Calculated density and volume per atom of crystals with the diamond structure

This table holds calculated density and volume per atom for 15 crystals with the diamond structure. The method is BLYP, the unnamed program. Densities from BLYP are usually slightly too low, because its volumes are slightly too large.

\begin{tabular}{lrr}
\hline
crystal & density (g/cm³) & volume per atom (Å³) \\
\hline
Tl & 6.686 & 50.8 \\
Pb & 7.258 & 47.4 \\
Sn & 4.975 & 39.6 \\
Zr & 4.489 & 33.7 \\
As & 4.049 & 30.7 \\
Ta & 10.060 & 29.9 \\
Zn & 3.909 & 27.8 \\
Nb & 5.591 & 27.6 \\
Pd & 6.767 & 26.1 \\
Mo & 6.567 & 24.3 \\
P & 2.205 & 23.3 \\
Ru & 7.904 & 21.2 \\
Cu & 5.157 & 20.5 \\
Ni & 5.578 & 17.5 \\
Co & 5.710 & 17.1 \\
\hline
\end{tabular}

No clear link between density and volume per atom appears in these data. Dividing the mean atomic mass (in u) by the volume per atom (in Å³) and multiplying by 1.6605 gives the density in g/cm³.